Here we turn to 8 crystals of space group P6_3/mmc that contain carbon. Their lattice parameter a, density and density of states near the Fermi level, as calculated with LDA in CP2K, are listed in the table that follows. The column for the mean atomic mass requires no calculation, as it is given by the formula of each crystal.

```
crystal  a (Å)  mean atomic mass (u)  density (g/cm³)  DOS within 0.2 eV of the Fermi level (states/eV per atom)
Ti2InC   3.082                 55.64             6.48                                                        0.3
Ti2AlC   3.012                 33.68             4.23                                                        0.3
MoC      2.880                 53.98             8.86                                                        0.3
Ti2GaC   3.022                 44.37             5.68                                                        0.3
Zr2AlC   3.268                 55.36             5.53                                                        0.3
V2AlC    2.858                 35.22             5.13                                                        0.5
V2GeC    2.953                 46.63             6.87                                                        0.6
V2SnC    3.054                 58.15             7.53                                                        0.7
```

In the table, MoC has the highest density and Ti2AlC the lowest, with values of 8.86 g/cm³ and 4.23 g/cm³ respectively. The table suggests that the density generally follows the mean atomic mass: crystals whose mean atomic mass is higher mostly have a density that is higher too.

Ti2InC is one case that doesn't fit. Its mean atomic mass of 55.64 u is higher than the 53.98 u of MoC. Its density of 6.48 g/cm³ is lower than the 8.86 g/cm³ of MoC. One might expect Ti2InC, with its heavier atoms, to be denser than MoC. It is less dense because its volume per atom is 14.266 Å³, compared with 10.112 Å³ for MoC, and density is the mean atomic mass divided by this volume. Splitting the table into the 3 crystals that contain aluminium and those that do not, we find mean values of the density of 4.96 g/cm³ and 7.08 g/cm³ respectively. Along Ti2AlC 4.23 g/cm³, Ti2GaC 5.68 g/cm³, Ti2InC 6.48 g/cm³, where only one element changes and it descends its group, the density increases at every step.